### Crystals that contain calcium, calculated density and volume per atom

Below are the density and volume per atom of 11 crystals that contain calcium, as calculated using r2SCAN in the unnamed plane-wave code. Mean atomic mass is included for reference. It is set by the formula and is not a calculated quantity. Calculations of this kind do not show whether all of these crystals can be made, and some exist only on paper.

\begin{tabular}{lrrrr}
\hline
crystal & structure & density (g/cm³) & mean atomic mass (u) & volume per atom (Å³) \\
\hline
BaCa7Pb16 & Pm & 8.108 & 155.5 & 31.86 \\
Ca2PtO4 & Pbam & 6.416 & 48.5 & 12.54 \\
CaAl2Si2 & P-3m1 & 2.367 & 30.0 & 21.07 \\
Ca2TaN3 & C2/m & 6.530 & 50.5 & 12.85 \\
CaMn2Si4O12 & C2 & 3.552 & 23.9 & 11.18 \\
CaHgGeSe3 & P-6 & 4.835 & 91.7 & 31.50 \\
CaNiO2 & Cmcm & 4.391 & 32.7 & 12.36 \\
CaZrAg2Pb2 & P-62m & 8.853 & 126.9 & 23.80 \\
Ba3Ca3AlBiO2 & P-4m2 & 4.817 & 80.0 & 27.58 \\
CaPb2 & Pnma & 8.131 & 151.5 & 30.94 \\
CaLi2Ag3 & P-3m1 & 5.318 & 62.9 & 19.65 \\
\hline
\end{tabular}

The volume per atom ranges from 11.18 Å³ for CaMn2Si4O12 to 31.86 Å³ for BaCa7Pb16. A higher mean atomic mass tends to go with a larger volume per atom, although not in every case. This does not hold for every pair. Ca2PtO4 has the higher mean atomic mass (48.5 u against 30.0 u for CaAl2Si2), yet its volume per atom is smaller: 12.54 Å³ against 21.07 Å³. Splitting the table, the 3 crystals that contain lead give a mean volume per atom of 28.87 Å³ and the others 18.59 Å³.